### On the density of states near the Fermi level and mean nearest-neighbour distance of single layers

For 6 single layers, the density of states near the Fermi level and mean nearest-neighbour distance were calculated with PBE+D3 in CP2K, and the results are collected in the following table.

| crystal | DOS within 0.2 eV of the Fermi level (states/eV per atom) | mean nearest-neighbour distance (Å) |
|---|---|---|
| AgF2 | 0.852 | 2.1104 |
| CuTe | 0.363 | 2.6173 |
| Al2CuS4 | 0.355 | 2.2604 |
| Al2GePbI2 | 0.350 | 2.8703 |
| Bi3Se4 | 0.327 | 2.9272 |
| LaTe3 | 0.260 | 3.2038 |

The density of states near the Fermi level tends to be lower where the mean nearest-neighbour distance is larger. The tendency does not hold for CuTe and Al2CuS4. Here CuTe has the larger mean nearest-neighbour distance (2.6173 Å, against 2.2604 Å for Al2CuS4), but its density of states near the Fermi level, 0.363 states/eV per atom, is higher than the 0.355 states/eV per atom found for Al2CuS4. The density of states near the Fermi level ranges from 0.260 states/eV per atom for LaTe3 to 0.852 states/eV per atom for AgF2.